The table lists the distance to the site's neighbours and substitution energy of 16 phosphorus-doped crystals, all calculated with PET-OMat-S in UPET 0.3.1.

| crystal | crystal structure | defect | mean distance to neighbours (Å) | substitution energy (eV) |
|---|---|---|---|---|
| KNaSe | half-Heusler | P-doped, cell of 24 atoms | 3.168 | 3.115 |
| CaS | R-3m | P-doped, +1.2% biaxial strain in the (111) plane, cell of 32 atoms | 2.836 | 2.915 |
| BiSb3Te6 | – | P-doped, sheet, cell of 20 atoms | 2.680 | 1.139 |
| Hf2CS | R-3m | P-doped, cell of 28 atoms | 2.644 | 0.618 |
| ZrHf2S6 | – | P-doped, sheet, cell of 27 atoms | 2.549 | 2.563 |
| Cd6Te2SeS3 | P3m1 | P-doped, cell of 36 atoms | 2.509 | 1.117 |
| MgCdSeS | R3m | P-doped, cell of 28 atoms | 2.501 | 2.118 |
| Cd2SeS | R3m | P-doped, cell of 28 atoms | 2.498 | 1.811 |
| Si3Ge12Sn | Pm | P-doped, cell of 32 atoms | 2.485 | -0.215 |
| WS2 | – | P-doped, sheet, cell of 36 atoms | 2.463 | 1.250 |
| Ga7Sb6As | R3m | P-doped, cell of 42 atoms | 2.450 | -0.301 |
| Cr2S3 | R-3 | P-doped, cell of 30 atoms | 2.368 | 1.210 |
| CdCu2GeS4 | Pmn2_1 | P-doped, cell of 32 atoms | 2.314 | 1.000 |
| Mo3B2 | P4/mbm | P-doped, cell of 30 atoms | 2.142 | 0.600 |
| NbB | Cmcm | P-doped, cell of 28 atoms | 2.089 | 0.736 |
| Na3SbO4 | P-43n | P-doped, cell of 32 atoms | 1.573 | -4.515 |

The largest distance to the site's neighbours belongs to P-doped KNaSe (3.168 Å), the smallest distance to the site's neighbours to P-doped Na3SbO4 (1.573 Å). In general, the distance to the site's neighbours is larger where the substitution energy is higher, though not in every case.

The tendency does not hold for P-doped WS2 and P-doped Hf2CS. The substitution energy of P-doped WS2 is higher (1.250 eV against 0.618 eV), but its distance to the site's neighbours is smaller (2.463 Å against 2.644 Å). Another exception: P-doped MgCdSeS has a higher substitution energy than P-doped BiSb3Te6 (2.118 eV against 1.139 eV), yet its distance to the site's neighbours is smaller, 2.501 Å compared with 2.680 Å. Neutral defects only. The reference for exchanged atoms is the pure elements.